### Mean nearest-neighbour distance and effective hole mass of crystals of space group P3m1

Calculations with PBEsol in GPAW give the mean nearest-neighbour distance and effective hole mass of the 12 crystals of space group P3m1 shown in the table.

```
crystal       mean nearest-neighbour distance (Å)  hole mass (mₑ)
MgZn2Pb3Te6                                  2.83           0.773
Zn2Pb2Te2SeS                                 2.57           0.487
BaInAs                                       2.96           0.245
Al3AsP2                                      2.38           0.306
MgZn2TeSe2                                   2.49           0.245
LaScO3                                       2.18           1.982
ZnCdTeSe                                     2.54           0.186
NaAgCl2                                      2.75           1.325
Y2CdSe4                                      2.63           1.519
CdSnTeS                                      2.71           0.356
Mg4TeSe2S                                    2.55           0.489
BeCd2Te2Se                                   2.57           0.189
```

Mean nearest-neighbour distance and effective hole mass are not clearly related in these crystals. The largest mean nearest-neighbour distance, 2.96 Å, belongs to BaInAs, the smallest, 2.18 Å, to LaScO3.